# Crystals of three elements, calculated mean nearest-neighbour distance and density

This table gives 9 crystals of three elements with their mean nearest-neighbour distance and density, calculated in MACE with MACE-MPA-0+D3(BJ). Mean atomic mass is not a calculated result. It follows from the formula.

| crystal | mean atomic mass (u) | mean nearest-neighbour distance (Å) | density (g/cm³) |
|---|---|---|---|
| Si3GeO8 (P3m1) | 23.74 | 1.6206 | 2.2 |
| K8SeO3 (Pm-3m) | 36.65 | 2.8839 | 2.4 |
| AlGa3P4 (R3m) | 45.01 | 2.3561 | 3.7 |
| Al3BAs4 (Pm) | 48.93 | 2.2806 | 4.0 |
| Al3InAs4 (Cc) | 61.93 | 2.4680 | 4.3 |
| Si3Ge3N8 (Pm) | 29.59 | 1.7619 | 4.3 |
| MgZnTe2 (R3m) | 86.22 | 2.6907 | 4.6 |
| ZrSnO4 (Pmm2) | 45.66 | 2.0919 | 5.9 |
| LiAuI4 (P2_1/c) | 118.58 | 2.7241 | 6.1 |

Of all entries, LiAuI4 has the highest density, 6.1 g/cm³, and Si3GeO8 the lowest density, 2.2 g/cm³. On the whole, density follows mean atomic mass: the higher the mean atomic mass, the higher the density, with exceptions. Compare AlGa3P4 and Si3Ge3N8. AlGa3P4 has a higher mean atomic mass (45.01 u vs 29.59 u), but its density is lower: 3.7 g/cm³ vs 4.3 g/cm³. The lower density of AlGa3P4 comes from a larger volume per atom (20.23 Å³, against 11.40 Å³ for Si3Ge3N8), which more than makes up for its heavier atoms. Mean atomic mass is almost the same for AlGa3P4 and ZrSnO4, 45.01 u and 45.66 u, while density differs clearly: 3.7 g/cm³ against 5.9 g/cm³.